**The maximum zone-centre phonon frequency without LO shift, minimum optical phonon frequency and formation energy of crystals of space group P2_1 that contain germanium**

Here we report calculated maximum zone-centre phonon frequency without LO shift, minimum optical phonon frequency and formation energy for 6 crystals of space group P2_1 that contain germanium. All values come from PBE calculations run in VASP 6.6.1.

| crystal | max. phonon at Γ, no LO shift (cm⁻¹) | min. optical phonon at Γ (cm⁻¹) | formation energy (eV/atom) |
|---|---|---|---|
| Ir2SiGe | 306 | 91.36 | −0.34 |
| ZrGeO4 | 732 | 102.03 | −2.43 |
| PtRuSiGe | 333 | 62.44 | −0.38 |
| CoIrSiGe | 379 | 60.78 | −0.36 |
| SiGeN2O | 966 | 155.91 | −1.09 |
| NiRuSiGe | 364 | 105.20 | −0.42 |

Ir2SiGe has the highest formation energy in the table, at −0.34 eV/atom, and ZrGeO4 has the lowest formation energy, at −2.43 eV/atom. As a rule, though not a strict one, the maximum zone-centre phonon frequency without LO shift decreases as the formation energy increases. CoIrSiGe and PtRuSiGe run against this pattern. CoIrSiGe has the higher formation energy (−0.36 eV/atom vs. −0.38 eV/atom), and still its maximum zone-centre phonon frequency without LO shift, 379 cm⁻¹, is higher than the 333 cm⁻¹ found for PtRuSiGe.